### Point defects in crystals that contain aluminium, defect formation energy and gap between filled and empty levels from calculation

The table lists the calculated defect formation energy and gap between filled and empty levels of 13 point defects in crystals that contain aluminium, obtained with PBE in VASP.

| crystal | crystal structure | defect | defect formation energy (eV) | gap between filled and empty levels (eV) |
|---|---|---|---|---|
| Al3Ga2In3N8 | P3m1 | Al-on-In antisite (site 1 of 3), cell of 48 atoms | -3.5 | 0.5 |
| AlInCdS4 | – | S vacancy (next to 3 Cd and 1 In), sheet, cell of 27 atoms | 1.0 | 1.0 |
| AlGa3Sb2As2 | R3m | As-on-Ga antisite (next to 3 As and 1 Sb), cell of 32 atoms | 1.4 | 0.0 |
| AlGaIn2As4 | Pmm2 | As-on-In antisite, cell of 32 atoms | 1.5 | 0.2 |
| AlInAsP | Pmm2 | As-on-In antisite, cell of 32 atoms | 1.6 | 0.4 |
| AlGaIn2P4 | R3m | P vacancy (next to 1 Ga and 3 In), cell of 31 atoms | 2.2 | 0.0 |
| AlSb | Cmc2_1 | Sb interstitial, +1.2% biaxial strain in the (11-20) plane, cell of 33 atoms | 2.6 | 0.0 |
| AlGa7As8 | Cm | As vacancy (site 2 of 6), cell of 31 atoms | 2.9 | 0.0 |
| Ba2AlSbO6 | P4/mmm | O vacancy (next to 2 Sb), cell of 29 atoms | 3.3 | 0.1 |
| AlCl3 | R-3c | Cl vacancy, cell of 31 atoms | 3.5 | 0.0 |
| LaAlSi | I4_1md | La vacancy, cell of 29 atoms | 4.1 | 0.0 |
| Al2InN3 | Cmc2_1 | N vacancy (3-fold site), cell of 47 atoms | 4.3 | 0.0 |
| AlGaIn3N5 | R3m | In vacancy (site 2 of 3), cell of 29 atoms | 5.6 | 0.0 |

The defect formation energy broadly runs against the gap between filled and empty levels: crystals whose gap between filled and empty levels is larger mostly have a lower defect formation energy. The O vacancy in Ba2AlSbO6 departs from this: its gap between filled and empty levels is larger than that of the As-on-Ga antisite in AlGa3Sb2As2 (0.1 eV against 0.0 eV), yet its defect formation energy is higher (3.3 eV against 1.4 eV). The defects are neutral, and their energies refer to atoms exchanged with the pure elements.